## Crystals that contain zirconium: minimum direct gaps

The following table gives the minimum direct gaps of 14 crystals that contain zirconium. The values are results of r2SCAN calculations carried out in GPAW 26.7.0. The structures used here come from an earlier relaxation carried out with PBE. The mean atomic mass is not a calculated result. It follows directly from the chemical formula.

| crystal | mean atomic mass (u) | minimum direct gap (eV) |
|---|---|---|
| Zr3HfO8 (Amm2) | 48.3 | 4.75 |
| BaZrO3 (cubic perovskite) | 55.3 | 3.93 |
| Zr2HfTiS8 (C222) | 55.4 | 0.38 |
| ZrSiN2O (Cc) | 32.7 | 3.75 |
| ZrSi3O8 (C222) | 25.3 | 5.21 |
| ZrHf3O8 (C222) | 62.9 | 4.83 |
| ZrO2 (P4_2/nmc) | 41.1 | 4.67 |
| BaSrZrSnO6 (I-4) | 53.1 | 4.40 |
| Ba2ZrSnO6 (P4/mmm) | 58.1 | 2.99 |
| ZrSiO4 (Cmmm) | 30.6 | 1.98 |
| Ba2Zr2N3F3 (P-4m2) | 55.6 | 2.13 |
| Zr3N4 (I-43d) | 47.1 | 2.04 |
| Zr2TiO6 (Immm) | 36.3 | 2.16 |
| SrZrHfSnO6 (R3m) | 57.2 | 3.82 |

Of the crystals in the table, ZrSi3O8 has the largest minimum direct gap, at 5.21 eV, and Zr2HfTiS8 the smallest, at 0.38 eV. Whether the mean atomic mass is high or low tells little about the minimum direct gap of these crystals. The 11 crystals that contain oxygen have a mean minimum direct gap of 3.86 eV, the remainder one of 1.52 eV. BaZrO3 and Zr2HfTiS8 are close in mean atomic mass, at 55.3 u and 55.4 u, yet distinctly apart in minimum direct gap, at 3.93 eV and 0.38 eV.